Effective hole mass and band gap for a set of crystals that contain tin

The following table collects calculated values of the effective hole mass and band gap for 8 crystals that contain tin. Each value was obtained with PBE, as implemented in CP2K 2026.2. The structures were not relaxed at the level used here. They were relaxed beforehand with r2SCAN.

<table>
<tr><th>crystal</th><th>structure</th><th>hole mass (mₑ)</th><th>band gap (eV)</th></tr>
<tr><td>ZrIn2SnO6</td><td>R32</td><td>1.72</td><td>1.3</td></tr>
<tr><td>SiGeSnS6</td><td>Cc</td><td>1.25</td><td>1.8</td></tr>
<tr><td>Mg2GeSnO6</td><td>Cc</td><td>4.71</td><td>2.2</td></tr>
<tr><td>Si2Ge3SnN8</td><td>Pm</td><td>1.72</td><td>2.4</td></tr>
<tr><td>MgSiSnO5</td><td>Amm2</td><td>2.74</td><td>2.5</td></tr>
<tr><td>SnSiO3</td><td>P2/c</td><td>1.29</td><td>2.5</td></tr>
<tr><td>SrMgZrSnO6</td><td>I-4</td><td>1.32</td><td>3.3</td></tr>
<tr><td>CaHf2SnO6</td><td>Amm2</td><td>1.56</td><td>3.3</td></tr>
</table>

The effective hole mass ranges from 1.25 mₑ for SiGeSnS6 to 4.71 mₑ for Mg2GeSnO6. Knowing the band gap of a crystal in this table says little about its effective hole mass. A mean effective hole mass of 2.92 mₑ is found for the 3 crystals that contain magnesium. The rest of the table gives a mean of 1.51 mₑ.